The table below lists the density, maximum zone-centre phonon frequency without LO shift and volume per atom of 14 crystals of space group Pm, all of which were calculated with MACE-MPA-0 in MACE.

| crystal | density (g/cm³) | max. phonon at Γ, no LO shift (cm⁻¹) | volume per atom (Å³) |
|---|---|---|---|
| Si5SnC6 | 4.0 | 836.6 | 11.411 |
| Si3Ge2SnN8 | 4.5 | 946.4 | 12.158 |
| Ga3InSb2P2 | 4.9 | 312.0 | 26.563 |
| Ge2SnN4 | 5.4 | 806.3 | 14.082 |
| Zr2Ti2Si3Ge | 5.5 | 367.9 | 16.477 |
| AlGa3In4N8 | 6.1 | 666.9 | 13.627 |
| Ni7PdSi8 | 6.2 | 386.1 | 12.416 |
| Hf3Si3N8 | 6.6 | 798.1 | 13.155 |
| Nb3MoSi4 | 6.7 | 369.1 | 15.069 |
| MnFe2NiB4 | 7.1 | 706.0 | 7.846 |
| V3Mn3Sn2 | 7.7 | 239.1 | 14.889 |
| NiPtRu2Ge4 | 10.1 | 255.2 | 15.286 |
| CrFe3NiPt | 10.5 | 260.0 | 12.463 |
| TaPt4MoSi6 | 11.3 | 355.1 | 15.070 |

The maximum zone-centre phonon frequency without LO shift spans a range from 239.1 cm⁻¹ for V3Mn3Sn2 up to 946.4 cm⁻¹ for Si3Ge2SnN8. As a rule, though not without exceptions, the crystals with a higher density are those with a lower maximum zone-centre phonon frequency without LO shift. One pair that departs from this trend is MnFe2NiB4 and Ga3InSb2P2. Although the density of MnFe2NiB4 is higher (7.1 g/cm³ compared with 4.9 g/cm³), its maximum zone-centre phonon frequency without LO shift of 706.0 cm⁻¹ is higher than the 312.0 cm⁻¹ found for Ga3InSb2P2. Splitting the table into the 4 crystals that contain nitrogen and the rest, we obtain mean maximum zone-centre phonon frequency without LO shift values of 804.4 cm⁻¹ and 408.7 cm⁻¹, respectively. The comparison of Hf3Si3N8 with Nb3MoSi4 shows that a similar density (6.6 g/cm³ and 6.7 g/cm³) can go along with a distinctly different maximum zone-centre phonon frequency without LO shift (798.1 cm⁻¹ and 369.1 cm⁻¹).